The following table gives calculated formation energies for 19 crystals that contain nitrogen. The calculations used r2SCAN and were carried out in GPAW. The mean atomic mass follows from the formula, so it does not depend on the method used.

```
crystal      structure  mean atomic mass (u)  formation energy (eV/atom)
TaW5N6            P3m1                 98.68                       -0.23
ZrWN            P4/nmm                 96.36                       -0.23
In5As3N2            C2                 82.69                       -0.17
In4As2PN           I-4                 81.76                       -0.24
Hf5SiN8          F-43m                 73.76                       -1.62
HfMo2N3           C2/m                 68.74                       -0.82
HfZnN2        I4_1/amd                 67.97                       -1.11
Zr3HfN4          P-6m2                 63.52                       -1.90
AlIn5N6           P2/m                 57.09                       -0.08
Al3Sb2N           P3m1                 56.41                       -0.08
ZrNb5N6           Cmmm                 53.32                       -1.26
Zr2CN             Pmmn                 52.12                       -1.37
Zr6C5N           P-3m1                 51.78                       -1.25
Mg3Zn3In4N8         C2                 46.69                       -0.14
Al6As3PN2         P31m                 37.14                       -0.68
Y3Sc2Al3N8          Cm                 34.35                       -1.65
Ca2N              R-3m                 31.39                       -0.87
B2PN              P3m1                 16.65                       -0.28
B3PN2             P3m1                 15.24                       -0.55
```

With almost equal formation energy, -1.62 eV/atom for Hf5SiN8 and -1.65 eV/atom for Y3Sc2Al3N8, the two crystals still differ clearly in mean atomic mass, at 73.76 u and 34.35 u. In this table, formation energy and mean atomic mass show no clear relation to each other. Splitting the table by whether the crystals contain indium gives a mean formation energy of -0.16 eV/atom for those 4 crystals and -0.93 eV/atom for the rest.